This table gives calculated outward shift of the neighbours, defect formation energy and maximum shift of a host atom for 11 oxygen vacancies. The method is MACE-MPA-0, and the program is MACE 0.3.16.

| crystal | crystal structure | defect | mean outward shift of neighbours (Å) | defect formation energy (eV) | max. shift of a host atom (Å) |
|---|---|---|---|---|---|
| HfGeO4 | Cmmm | O vacancy (next to 1 Ge and 2 Hf), −0.8% biaxial strain in the (010) plane, cell of 23 atoms | −0.09 | 5.4 | 0.488 |
| AlGaCu2O4 | P-3m1 | O vacancy (next to 3 Al and 1 Cu), cell of 31 atoms | −0.08 | 5.9 | 0.438 |
| AlGaIn2O6 | P-6m2 | O vacancy (next to 1 Ga and 3 In), cell of 29 atoms | 0.02 | 4.8 | 0.256 |
| Zr3HfO8 | Pmm2 | O vacancy (site 6 of 6), cell of 23 atoms | 0.07 | 5.7 | 0.098 |
| Sr2TiO4 | Immm | O vacancy (site 3 of 3), −0.75% biaxial strain in the (100) plane, cell of 34 atoms | 0.12 | 5.1 | 0.218 |
| SrCaAl2O6 | P4/mmm | O vacancy (site 1 of 2), cell of 29 atoms | 0.14 | −0.1 | 0.230 |
| SrTiO3 | I4/mcm | O vacancy (6-fold site), cell of 39 atoms | 0.15 | 4.8 | 0.183 |
| AlGaO3 | C2/m | O vacancy (1-fold site), cell of 29 atoms | 0.16 | 6.2 | 0.286 |
| ZnBeO2 | P3m1 | O vacancy (next to 1 Be), cell of 35 atoms | 0.30 | 3.7 | 0.328 |
| TiO2 | P4_2/mnm | O vacancy, cell of 23 atoms | 0.31 | 4.6 | 0.383 |
| ScNbO4 | Pmc2_1 | O vacancy (site 2 of 4), cell of 23 atoms | 0.36 | 4.5 | 0.360 |

The maximum shift of a host atom ranges from 0.098 Å for the O vacancy in Zr3HfO8 to 0.488 Å for the O vacancy in HfGeO4. No clear connection between the defect formation energy and the maximum shift of a host atom appears among these crystals. A mean maximum shift of a host atom of 0.210 Å holds for the 3 crystals that contain strontium, against 0.330 Å for the rest.

Neutral defects only. The reference for exchanged atoms is the pure elements.